For 14 sheets that contain tantalum, energy above the bulk and density of states near the Fermi level were calculated with PBE+D3(BJ), using VASP 6.6.1. The table gives the results.

| crystal | form | energy above the bulk (J/m²) | DOS within 0.2 eV of the Fermi level (states/eV per atom) |
|---|---|---|---|
| TaAsBr | 3 layers | 0.65 | 0.988 |
| TaTeSe | 3 layers | 0.64 | 0.867 |
| TaWSe4 | 3 layers | 0.63 | 0.535 |
| TiTaTe2S2 | single layer | 0.54 | 0.597 |
| HfTaSe2S2 | 2 layers | 0.54 | 0.358 |
| Hf3TaSe5S3 | 2 layers | 0.48 | 0.284 |
| Zr2HfTaS8 | 2 layers | 0.47 | 0.335 |
| TaPC2 | single layer | 0.47 | 0.263 |
| ZrHfTaS6 | single layer | 0.46 | 0.311 |
| LuTaSe2S2 | single layer | 0.44 | 0.129 |
| TaSnSeS3 | 2 layers | 0.42 | 0.389 |
| TaPbPCl | 2 layers | 0.37 | 0.352 |
| HfTaSn2S8 | single layer | 0.37 | 0.144 |
| TaVS5 | 2 layers | 0.29 | 0.260 |

Mostly, the density of states near the Fermi level is higher in crystals whose energy above the bulk is higher. The tendency does not always hold. For Hf3TaSe5S3, the energy above the bulk is higher than for TaSnSeS3 (0.48 J/m² against 0.42 J/m²), and still its density of states near the Fermi level is lower (0.284 states/eV per atom against 0.389 states/eV per atom). Also against the tendency: TaPC2 has a higher energy above the bulk than TaPbPCl (0.47 J/m² and 0.37 J/m²), while its density of states near the Fermi level is lower (0.263 states/eV per atom and 0.352 states/eV per atom). Of all entries, TaAsBr shows the highest density of states near the Fermi level (0.988 states/eV per atom) and LuTaSe2S2 the lowest (0.129 states/eV per atom).